# Crystals that contain barium: mean nearest-neighbour distance, band gap and formation energy

This entry covers 8 crystals that contain barium. Their mean nearest-neighbour distance, band gap and formation energy come from PBE calculations run in VASP 6.6.1. The mean atomic mass in the table is not a calculated result. It follows directly from the formula.

| crystal | structure | mean atomic mass (u) | mean nearest-neighbour distance (Å) | band gap (eV) | formation energy (eV/atom) |
|---|---|---|---|---|---|
| BaZr2SnO6 | P4/mmm | 53.4 | 2.269 | 3.020 | -2.8181 |
| BaTi2SnO6 | P4mm | 44.8 | 2.020 | 1.243 | -2.6721 |
| Ba4ZrSn3O12 | Im-3m | 59.4 | 2.270 | 2.154 | -2.4690 |
| Ba2ZrS4 | I4/mmm | 70.6 | 2.697 | 0.627 | -1.9083 |
| BaCaCd2O4 | P4/mmm | 58.3 | 2.347 | 0.000 | -1.6794 |
| BaNaSnBiO6 | F-43m | 58.4 | 2.261 | 0.000 | -1.5815 |
| BaLiP | P-6m2 | 58.4 | 2.843 | 0.698 | -0.8935 |
| BaNi2AsP | Cmmm | 72.1 | 2.495 | 0.000 | -0.7293 |

The band gap mostly falls as the formation energy rises. It does not hold for BaLiP and BaCaCd2O4. Here the crystal with the higher formation energy, BaLiP (-0.8935 eV/atom against -1.6794 eV/atom), is also the one whose band gap is larger (0.698 eV against 0.000 eV). Splitting the table helps here: 3 crystals contain zirconium, with a mean band gap of 1.934 eV, against 0.388 eV for the others. These results do not settle whether each crystal can be made in practice, and some of the crystals are purely hypothetical.